I ran PBE+D3(BJ) calculations in CP2K 2026.2 for 13 crystals that contain antimony and collected their volume per atom and density in the table below. The mean atomic mass in the table is not a calculated result. It follows directly from the chemical formula.

```
crystal	structure	volume per atom (Å³)	density (g/cm³)	mean atomic mass (u)
Ba3SbN	Pm-3m	33.879	5.370	109.6
Bi5SbTe6	P3m1	33.605	7.957	161.0
Bi3Sb5	R3m	32.253	7.953	154.5
BiSb	rock salt	31.797	8.636	165.4
Bi2Sb2Te5S	Pm	31.557	7.007	133.2
Al2GaInSb2As2	Fmm2	27.330	4.799	79.0
Al3InSbAs3	Ima2	25.723	4.376	67.8
InBSb2	P3m1	25.709	5.961	92.3
CaZn2Sb2	P-3m1	24.975	5.510	82.9
InSbS3	C2/m	22.777	4.852	66.6
TlSbO2	P4mm	19.064	7.799	89.5
LiCuSb	P6_3mc	17.387	6.120	64.1
SrSb2O6	P-31m	15.005	5.252	47.5
```

Sorting the table by volume per atom puts most crystals in a similar order by mean atomic mass, so a larger volume per atom usually means a higher mean atomic mass. I find that Ba3SbN and BiSb break the tendency. Ba3SbN has the larger volume per atom (33.879 Å³ to 31.797 Å³), while its mean atomic mass, 109.6 u, is lower than that of BiSb, 165.4 u. Averaged over the 4 crystals that contain bismuth, the volume per atom is 32.303 Å³, against 23.539 Å³ for the rest.